# Calculated lattice parameter c, volume per atom and estimated Vickers hardness for crystals with the wurtzite structure

The following table holds calculated values of the lattice parameter c, volume per atom and estimated Vickers hardness for 12 crystals with the wurtzite structure. The calculations were done with SevenNet-l3i5 in SevenNet 0.13.0.

<table>
<tr><th>crystal</th><th>c (Å)</th><th>volume per atom (Å³)</th><th>estimated Vickers hardness (GPa)</th></tr>
<tr><td>InSb</td><td>7.6860</td><td>36.577</td><td>1.7</td></tr>
<tr><td>GeSn</td><td>7.1093</td><td>29.149</td><td>2.5</td></tr>
<tr><td>InAs</td><td>7.1245</td><td>29.548</td><td>3.2</td></tr>
<tr><td>SiSn</td><td>7.0514</td><td>28.222</td><td>4.0</td></tr>
<tr><td>InP</td><td>6.8870</td><td>26.460</td><td>5.3</td></tr>
<tr><td>SiGe</td><td>6.4854</td><td>21.921</td><td>5.8</td></tr>
<tr><td>AlP</td><td>6.3723</td><td>20.860</td><td>6.2</td></tr>
<tr><td>InN</td><td>5.7882</td><td>16.113</td><td>7.6</td></tr>
<tr><td>GaN</td><td>5.2425</td><td>11.728</td><td>14.3</td></tr>
<tr><td>AlN</td><td>5.0115</td><td>10.627</td><td>17.3</td></tr>
<tr><td>SiC</td><td>5.0692</td><td>10.501</td><td>18.5</td></tr>
<tr><td>BN</td><td>4.2224</td><td>5.965</td><td>41.9</td></tr>
</table>

Where the estimated Vickers hardness is higher, the volume per atom is mostly smaller. Against this tendency, InAs has a higher estimated Vickers hardness than GeSn (3.2 GPa against 2.5 GPa) and still a larger volume per atom (29.548 Å³ against 29.149 Å³).